# Calculated density and lattice parameter a for crystals with the rock-salt structure

VASP was used to calculate the density and lattice parameter a of 10 crystals with the rock-salt structure with r2SCAN, and the results were entered in the table. Unlike the other columns, the mean atomic mass was derived from the formula rather than calculated.

| crystal | density (g/cm³) | mean atomic mass (u) | a (Å) |
|---|---|---|---|
| KI | 3.1 | 83.00 | 7.10 |
| BaCu | 4.6 | 100.44 | 6.62 |
| WSe | 9.7 | 131.41 | 5.65 |
| TbS | 7.4 | 95.50 | 5.57 |
| ScSi | 3.0 | 36.52 | 5.47 |
| MnS | 4.1 | 43.50 | 5.22 |
| ZnS | 5.0 | 48.72 | 5.07 |
| LiBe | 1.0 | 7.98 | 4.72 |
| BAs | 5.8 | 42.87 | 4.60 |
| ZnO | 6.9 | 40.69 | 4.28 |

- The lattice parameter a ranged from 4.28 Å for ZnO to 7.10 Å for KI.
- The crystals with the larger lattice parameter a generally also had the higher mean atomic mass.
- Not every crystal followed this tendency. KI, with a lattice parameter a of 7.10 Å, had a larger lattice parameter a than WSe (5.65 Å), yet its mean atomic mass of 83.00 u was lower than the 131.41 u of WSe.
- The tendency did not hold for ScSi and ZnS either. Of the two, ScSi had the larger lattice parameter a (5.47 Å, against 5.07 Å for ZnS), and yet the mean atomic mass of ScSi, 36.52 u, was lower than the 48.72 u of ZnS.
- The lattice parameter a was almost equal for TbS (5.57 Å) and ScSi (5.47 Å), whereas the mean atomic mass was distinctly different (95.50 u and 36.52 u).